Computed band gaps for crystals of space group R3

For 16 crystals of space group R3, we calculated the band gaps with HSE06@PBE, using GPAW 26.7.0. The results are collected in the table below. All structures used here were relaxed beforehand with PBE. Only the mean atomic mass is not a computed quantity here, as it is determined by the formula.

| crystal | mean atomic mass (u) | band gap (eV) |
|---|---|---|
| Ga6AsP5 | 54.01 | 1.869 |
| Al3GaIn4S12 | 49.73 | 1.845 |
| In6AsP5 | 76.56 | 0.922 |
| NaLiMgC2O6 | 15.84 | 6.314 |
| LiTa2AgO6 | 57.27 | 4.289 |
| AlIn5N6 | 57.09 | 1.036 |
| YGa3O6 | 39.41 | 4.211 |
| Al6AsP5 | 32.64 | 2.606 |
| CsInPb2F6 | 77.61 | 4.527 |
| GaBi3O6 | 79.27 | 3.220 |
| Y3AlO6 | 38.97 | 6.290 |
| Si5GeSnC5 | 32.65 | 2.398 |
| Si3Ge | 39.22 | 0.946 |
| Lu3GaO6 | 69.06 | 5.537 |
| LaTaPb2O6 | 83.03 | 3.406 |
| Li2BiSbO6 | 44.06 | 3.068 |

Among these crystals, NaLiMgC2O6 has the largest band gap, 6.314 eV, and In6AsP5 the smallest, 0.922 eV. No systematic connection between the band gap and the mean atomic mass is apparent in these results. A mean band gap of 4.542 eV is found for the 8 crystals that contain oxygen, compared with 2.019 eV for the rest. The band gap falls steadily through the series Al6AsP5 2.606 eV, Ga6AsP5 1.869 eV, In6AsP5 0.922 eV, in which one element moves down its group.